# Computed values of maximum zone-centre phonon frequency without LO shift and refractive index for crystals that contain tantalum

The table below lists the maximum zone-centre phonon frequency without LO shift and refractive index of 17 crystals that contain tantalum, as calculated with PBEsol in VASP.

| crystal | structure | max. phonon at Γ, no LO shift (cm⁻¹) | long-wavelength refractive index |
|---|---|---|---|
| TaCu3Te4 | P-43m | 225 | 3.16 |
| ScTaO4 | I-4m2 | 676 | 2.19 |
| RbTaO3 | cubic perovskite | 487 | 2.41 |
| Cs2TaNbO6 | P4/mmm | 667 | 2.65 |
| K2TaNbO6 | P4/mmm | 819 | 2.45 |
| NaTaO3 | P4/mbm | 909 | 2.31 |
| Li2TaNbO6 | Amm2 | 879 | 1.83 |
| LuTaO4 | Pc | 814 | 2.22 |
| Sr2LaTaO6 | R-3 | 767 | 2.12 |
| YTaO4 | P2_1 | 786 | 2.31 |
| LaMg2TaO6 | R-3 | 763 | 2.08 |
| TaAlO4 | Pbcn | 855 | 2.22 |
| Ca2ScTaO6 | P4/mmm | 828 | 2.21 |
| Ta2O5 | Pmmn | 996 | 2.34 |
| NaTaO3 | R3c | 943 | 2.30 |
| TaPbSbO6 | F-43m | 916 | 2.33 |
| Li2TaNbO6 | Fm-3m | 977 | 2.40 |

If the crystals are sorted by refractive index, the values of maximum zone-centre phonon frequency without LO shift show no recognisable trend. Although the refractive index is almost equal for RbTaO3 (2.41) and Li2TaNbO6 (Fm-3m) (2.40), a clear difference in maximum zone-centre phonon frequency without LO shift is found, 487 cm⁻¹ compared with 977 cm⁻¹. At one end of the range lies TaCu3Te4, whose refractive index of 3.16 is the highest in the table. At the other end lies Li2TaNbO6 (Amm2), with 1.83.